Density and volume per atom of crystals of space group Cmmm

Below you'll find density and volume per atom of 15 crystals of space group Cmmm, as calculated with PBE in VASP. Keep in mind that the mean atomic mass is simply worked out from the formula.

| crystal | density (g/cm³) | mean atomic mass (u) | volume per atom (Å³) |
|---|---|---|---|
| NdMo | 8.72 | 120 | 22.9 |
| Be3OsC2 | 8.22 | 40 | 8.1 |
| AlRu | 6.77 | 64 | 15.7 |
| Ge2Sb2Se | 6.45 | 94 | 24.1 |
| In4Sb | 6.29 | 116 | 30.7 |
| LiTmH4 | 4.63 | 30 | 10.8 |
| KNb3O | 4.26 | 67 | 26.0 |
| Be2SbCl | 3.58 | 44 | 20.3 |
| Si4Ge | 3.38 | 37 | 18.2 |
| Al4Cu | 3.26 | 34 | 17.5 |
| Na3YbGeSe | 3.04 | 66 | 35.9 |
| Li3Zn2 | 2.92 | 30 | 17.2 |
| ZrAl3B3N | 2.57 | 27 | 17.7 |
| LiC4 | 1.91 | 11 | 9.6 |
| NaH4 | 0.96 | 5 | 9.3 |

For Be3OsC2 the volume per atom is 8.1 Å³, the smallest in the set, whereas Na3YbGeSe reaches 35.9 Å³, the largest. Crystals with a larger volume per atom mostly have a higher mean atomic mass as well, though not in every case.

Against the tendency, ZrAl3B3N and Be3OsC2 stand the other way round in mean atomic mass: ZrAl3B3N has the larger volume per atom (17.7 Å³ vs. 8.1 Å³), but a mean atomic mass of 27 u, which is lower than 40 u. There is also a mismatch between Na3YbGeSe and NdMo. With 35.9 Å³, Na3YbGeSe has a larger volume per atom than NdMo at 22.9 Å³, and still the mean atomic mass of Na3YbGeSe, 66 u, is lower than the 120 u found for NdMo. If you take the 3 crystals that contain germanium, their volume per atom averages 26.1 Å³, while the rest come to 17.1 Å³.